**Table of density, volume per atom and bulk modulus for crystals that contain antimony**

Below are density, volume per atom and bulk modulus of 11 crystals that contain antimony. All values were calculated in VASP with HSE06.

| crystal | structure | density (g/cm³) | volume per atom (Å³) | bulk modulus (GPa) |
|---|---|---|---|---|
| CsZnSb | P-6m2 | 4.8 | 36.962 | 25.4 |
| Cd2Si2Sb3As | C2 | 5.2 | 28.524 | 55.6 |
| HfIrSb | half-Heusler | 13.3 | 20.531 | 176.3 |
| Al4GaSb2As3 | I-4m2 | 4.2 | 25.240 | 65.9 |
| TiIrSb | half-Heusler | 10.6 | 18.968 | 173.0 |
| CdSiSbAs | I2_12_12_1 | 5.2 | 26.972 | 58.7 |
| MgGeSbAs | I2_12_12_1 | 4.4 | 27.768 | 51.3 |
| Mg2Ge2SbAs2P | C2 | 4.1 | 25.377 | 58.8 |
| ZrIrSb | half-Heusler | 10.8 | 20.850 | 169.4 |
| CdSiSb2 | I-42d | 5.3 | 30.206 | 52.1 |
| Cd2Si2SbAs3 | C2 | 5.1 | 25.389 | 64.0 |

At 176.3 GPa, the bulk modulus of HfIrSb is the highest bulk modulus in the table. At 25.4 GPa, that of CsZnSb is the lowest bulk modulus. In most cases a crystal with a larger volume per atom has a lower bulk modulus. Compared with MgGeSbAs, Cd2Si2Sb3As has the larger volume per atom (28.524 Å³ against 27.768 Å³), yet its bulk modulus of 55.6 GPa is higher than the 51.3 GPa of MgGeSbAs. Mean bulk modulus: 172.9 GPa for the 3 crystals that contain iridium, 54.0 GPa for the rest. The series TiIrSb 173.0 GPa, ZrIrSb 169.4 GPa, HfIrSb 176.3 GPa changes one element down a group without a steady change in the bulk modulus.